### Calculated volume per atom and Young's modulus of crystals that contain iron

Each of the 11 crystals that contain iron below appears with its volume per atom and Young's modulus, computed with LDA in VASP 6.6.1.

```
crystal                    volume per atom (Å³)  Young's modulus (GPa)
Cs2NaFeF6 (Fm-3m)                          15.2                   68.9
FeRuSe4 (P2/m)                             16.7                  240.3
CrAl2Fe (P4/mmm)                           12.1                  245.6
FeNi2Pt (Pmmm)                             11.6                  246.6
BaFeO3 (cubic perovskite)                  11.6                  275.6
Fe3RhN (Pm-3m)                             10.1                  283.5
AlFe (CsCl type)                           11.2                  298.7
Fe4N (Pm-3m)                                9.7                  318.5
MnFe (P4/mmm)                               9.8                  440.4
Mn2FeNi (P4/mmm)                            9.9                  450.8
MnFe2 (CdI2 type)                           9.8                  455.6
```

Crystals with a higher Young's modulus mostly have a smaller volume per atom. For Mn2FeNi and Fe4N, the tendency is reversed. Although Mn2FeNi has the higher Young's modulus (450.8 GPa against 318.5 GPa), its volume per atom of 9.9 Å³ is larger than that of Fe4N, 9.7 Å³.

Compared with measurement, the volumes given by LDA are usually slightly small and the densities slightly high.